Calculated values of shear modulus, mean nearest-neighbour distance and transverse speed of sound for crystals of space group C2 that contain sulfur

I computed the shear modulus, mean nearest-neighbour distance and transverse speed of sound of 6 crystals of space group C2 that contain sulfur at the PBEsol level with VASP, and the table below summarizes the values.

| crystal | shear modulus (GPa) | mean nearest-neighbour distance (Å) | transverse speed of sound (km/s) |
|---|---|---|---|
| ZrSnSe2S2 | 5.9 | 2.4526 | 1.20 |
| HfSnSe2S2 | 7.0 | 2.4348 | 1.19 |
| Ga4Ag2As2Se3S | 24.4 | 2.4198 | 2.12 |
| In2Cu2SeS3 | 25.3 | 2.3474 | 2.22 |
| Ga2Cu2TeS3 | 33.6 | 2.3167 | 2.58 |
| Al2Ag2SO3 | 24.9 | 1.9836 | 2.21 |

In this set, the mean nearest-neighbour distance is largest for ZrSnSe2S2 and smallest for Al2Ag2SO3. As a rule, though with some exceptions, I find a lower shear modulus for crystals whose mean nearest-neighbour distance is larger. For In2Cu2SeS3 and Al2Ag2SO3, the trend is reversed: In2Cu2SeS3 has the larger mean nearest-neighbour distance of the two (2.3474 Å and 1.9836 Å), but the shear modulus of In2Cu2SeS3 (25.3 GPa) is higher than that of Al2Ag2SO3 (24.9 GPa). For HfSnSe2S2 and Ga4Ag2As2Se3S I obtain nearly equal mean nearest-neighbour distances (2.4348 Å and 2.4198 Å) but distinctly different shear moduli, namely 7.0 GPa and 24.4 GPa.